# Oxygen-doped crystals compared by substitution energy and density of states near the Fermi level

For 13 oxygen-doped crystals, the substitution energy and density of states near the Fermi level were calculated with r2SCAN in GPAW, and the results are collected below.

```
crystal  crystal structure                     defect  substitution energy (eV)  DOS within 0.4 eV of the Fermi level (states/eV per atom)
Si2GeC                Pmm2  O-doped, cell of 32 atoms                      -3.3                                                      0.059
In3As2N               P3m1  O-doped, cell of 24 atoms                      -3.2                                                      0.102
InH2F               P4/mmm  O-doped, cell of 32 atoms                       3.1                                                      0.111
Ta5NbN6               Pmm2  O-doped, cell of 24 atoms                      -0.6                                                      0.127
HfTiC2                R-3m  O-doped, cell of 28 atoms                      -4.5                                                      0.148
TiC              rock salt  O-doped, cell of 32 atoms                      -4.4                                                      0.174
Hf2CN                 R-3m  O-doped, cell of 28 atoms                      -1.5                                                      0.218
Nb3B2               P4/mbm  O-doped, cell of 30 atoms                      -0.3                                                      0.316
Ta2C             CdI2 type  O-doped, cell of 27 atoms                      -1.1                                                      0.320
TaNbC2                R-3m  O-doped, cell of 28 atoms                      -2.8                                                      0.337
V5SiB2              I4/mcm  O-doped, cell of 32 atoms                      -0.7                                                      0.371
Zr3N2                 R-3c  O-doped, cell of 30 atoms                      -2.0                                                      0.414
Zr3CN                  R3c  O-doped, cell of 30 atoms                      -2.1                                                      0.567
```

Knowing the density of states near the Fermi level of one of these crystals tells us little about its substitution energy. Among these crystals, O-doped HfTiC2 has the lowest substitution energy, -4.5 eV, and O-doped InH2F the highest, 3.1 eV.

The defect energies are for neutral defects, with atoms exchanged with the pure elements.